The table below lists the surface energy and mean nearest-neighbour distance of 9 films with (100) faces that contain tungsten, all calculated with PET-MAD-S 1.6 in UPET.

```
crystal,crystal structure,film,surface energy (J/m²),mean nearest-neighbour distance (Å)
TiWO5(100),Pmn2_1,3.8 Å,0.52,1.7777
WMo3N2(100),Imm2,8.4 Å,2.15,2.0747
WSiGe(100),I4mm,6.6 Å,2.45,2.5747
WP2(100),C2/m,11.1 Å,1.58,2.4105
RhW(100),Pmma,11.0 Å,2.79,2.6607
NbW(100),Cmmm,4.8 Å,3.38,2.6831
Ga5W2(100),P4/mbm,9.1 Å,1.64,2.5957
TiW2(100),C2/m,11.8 Å,3.32,2.6578
HfWO4(100),Pmn2_1,7.6 Å,1.59,1.9455
```

On the whole, the surface energy follows the mean nearest-neighbour distance, with crystals of larger mean nearest-neighbour distance mostly showing a higher surface energy. A counterexample is provided by WP2(100), whose mean nearest-neighbour distance of 2.4105 Å is larger than the 2.0747 Å of WMo3N2(100), while its surface energy of 1.58 J/m² is lower than that of WMo3N2(100), which is 2.15 J/m².